## Sulfur-doped crystals that contain arsenic: calculated change in volume per atom and distance to the site's neighbours

The table below lists the calculated change in volume per atom and distance to the site's neighbours of 14 sulfur-doped crystals that contain arsenic. All values were obtained with GFN1-xTB in tblite.

| crystal | crystal structure | defect | change in volume (%) | mean distance to neighbours (Å) |
|---|---|---|---|---|
| InAs | I-4m2 | S-doped, −3% biaxial strain in the (001) plane, cell of 32 atoms | 0.238 | 2.59 |
| In3As2P | P3m1 | S-doped, cell of 24 atoms | −0.436 | 2.61 |
| AlGa2As3 | Cmc2_1 | S-doped, cell of 24 atoms | 0.928 | 2.41 |
| Al2AsP | P-4m2 | S-doped, cell of 32 atoms | 1.772 | 2.42 |
| Al5As2P3 | R3m | S-doped, cell of 40 atoms | 1.222 | 2.43 |
| AlGa4As4P | R3m | S-doped, cell of 30 atoms | 1.225 | 2.52 |
| Al3Ga3AsP5 | Pmm2 | S-doped, cell of 24 atoms | 1.405 | 2.46 |
| In3AsP2 | I-4m2 | S-doped, cell of 30 atoms | 0.295 | 2.61 |
| In4AsP3 | Amm2 | S-doped, cell of 32 atoms | 0.361 | 2.61 |
| Al5AsP4 | I-4m2 | S-doped, cell of 30 atoms | 1.711 | 2.44 |
| AlIn4As2P3 | R3m | S-doped, cell of 30 atoms | 0.679 | 2.60 |
| Al4GaInAs2P4 | C2 | S-doped, cell of 36 atoms | 0.785 | 2.50 |
| GaAlAs2 | R3m | S-doped, cell of 28 atoms | 1.378 | 2.42 |
| Ga5InAs3P3 | Pm | S-doped, cell of 24 atoms | 1.256 | 2.54 |

The largest change in volume per atom in the table belongs to S-doped Al2AsP (1.772 %), and the smallest belongs to S-doped In3As2P (−0.436 %). There is a broad tendency for the change in volume per atom to be smaller in crystals whose distance to the site's neighbours is larger. The trend does not hold for S-doped Al3Ga3AsP5 and S-doped AlGa2As3. Although the distance to the site's neighbours of S-doped Al3Ga3AsP5, 2.46 Å, is larger than that of S-doped AlGa2As3, 2.41 Å, its change in volume per atom is larger, at 1.405 % against 0.928 %.